Table of bulk modulus, transverse speed of sound and Poisson's ratio for crystals that contain nitrogen

The table lists the bulk modulus, transverse speed of sound and Poisson's ratio of 12 crystals that contain nitrogen, calculated with PBEsol in Quantum ESPRESSO 7.5.

| crystal | bulk modulus (GPa) | transverse speed of sound (km/s) | Poisson's ratio |
|---|---|---|---|
| H4BrN (P-43m) | 23.3 | 2.2 | 0.27 |
| Ca3SiN (Pm-3m) | 62.2 | 4.1 | 0.22 |
| Sc2AlInN4 (P4/mmm) | 200.8 | 5.1 | 0.22 |
| CdGeN2 (R3m) | 130.0 | 2.6 | 0.34 |
| GaAlN2 (R3m) | 195.3 | 4.8 | 0.26 |
| AlN (P6_3/mmc) | 213.9 | 6.0 | 0.26 |
| Y2InN3 (Immm) | 168.8 | 3.8 | 0.26 |
| YScInN3 (I4mm) | 177.8 | 4.2 | 0.24 |
| Sc3AlN4 (C2/m) | 219.3 | 6.1 | 0.21 |
| B4AsPN2 (P-42m) | 218.7 | 6.9 | 0.16 |
| TaV2N3 (P-6m2) | 353.2 | 5.2 | 0.20 |
| Sc2AlN3 (P-3m1) | 225.7 | 6.1 | 0.21 |

In the table, H4BrN has the lowest bulk modulus, 23.3 GPa, and TaV2N3 the highest, 353.2 GPa. Where the bulk modulus is higher, the transverse speed of sound is usually higher too. TaV2N3 and B4AsPN2 do not follow this: TaV2N3 has the higher bulk modulus (353.2 GPa against 218.7 GPa), but its transverse speed of sound is lower (5.2 km/s against 6.9 km/s).